Using UPET 0.3.1 at the PET-OMAD-S level, we have calculated the surface energy and mean nearest-neighbour distance of 15 films that contain silicon, and the table below sets them side by side.

```
crystal         crystal structure    film  surface energy (J/m²)  mean nearest-neighbour distance (Å)
NbIrSi(001)                  Pnma   7.3 Å                   2.88                                 2.46
SiC(11-20)                   R-3m   7.7 Å                   2.56                                 1.68
HfPdSi(001)                  Pnma  11.3 Å                   2.36                                 2.54
CoNiSi2(100)               Pmn2_1   9.5 Å                   2.30                                 2.23
VSi2(001)                    Fddd  12.5 Å                   2.17                                 2.44
TiSi2(100)                   Cmcm   3.5 Å                   2.17                                 2.46
TaSiAs(100)                P4/nmm   8.7 Å                   2.05                                 2.57
HfSi(010)                    Pnma   7.5 Å                   2.02                                 2.54
RuSi(110)               CsCl type   4.1 Å                   1.91                                 2.45
TiSiC2(10-10)              P6_3mc   5.6 Å                   1.87                                 1.89
FeNiSi2(001)                 P2_1   4.5 Å                   1.81                                 2.27
TiPtSiGe(010)              Pmc2_1  13.1 Å                   1.61                                 2.47
TiSiGe(110)                  Fdd2   4.2 Å                   1.47                                 2.55
SiGe5C2(11-20)               P3m1   3.6 Å                   0.65                                 2.04
Cu2SiS3(110)               Cmc2_1  10.9 Å                   0.39                                 2.15
```

The mean nearest-neighbour distance is largest for TaSiAs(100), where it reaches 2.57 Å, and smallest for SiC(11-20), where it comes to 1.68 Å. Within this set of crystals, the mean nearest-neighbour distance and the surface energy vary without any clear connection between them. Although the mean nearest-neighbour distance of NbIrSi(001), 2.46 Å, is close to that of TiPtSiGe(010), 2.47 Å, the surface energy of the two is clearly different: 2.88 J/m² against 1.61 J/m².